### Calculated minimum direct gaps for crystals that contain cadmium

The table lists the minimum direct gaps of 14 crystals that contain cadmium, calculated with MS2 in VASP. The geometries used here were relaxed with r2SCAN beforehand. The mean atomic mass follows from the formula alone and was not calculated.

```
crystal             minimum direct gap (eV)  mean atomic mass (u)
CdCO3 (R-3c)                            4.0                 34.48
Zn7CdO8 (P3m1)                          0.2                 43.63
ZnCdSnO4 (Pmma)                         0.8                 51.50
Na5Cd2As3 (I4/mmm)                      0.4                 56.45
Mg2CdSe2S (Cmc2_1)                      2.7                 58.50
CdCu2WO4 (I4mm)                         0.7                 60.92
Zn2CdSeS2 (I-4m2)                       1.7                 64.38
Zn3CdHgS5 (R3m)                         1.0                 66.94
Zn2Cd3Se2S3 (Cm)                        1.4                 72.21
CdSe (zinc blende)                      0.9                 95.69
CdSe (wurtzite)                         1.0                 95.69
MgCd6Te6Se (Cm)                         1.1                110.24
ZnCd6Te6Se (Cm)                         0.9                113.17
CdPbTeSe (R3m)                          1.0                131.55
```

The mean atomic mass says little about the minimum direct gap in this set of crystals. CdCO3 tops the table in minimum direct gap with 4.0 eV, while Zn7CdO8 is at the bottom with 0.2 eV.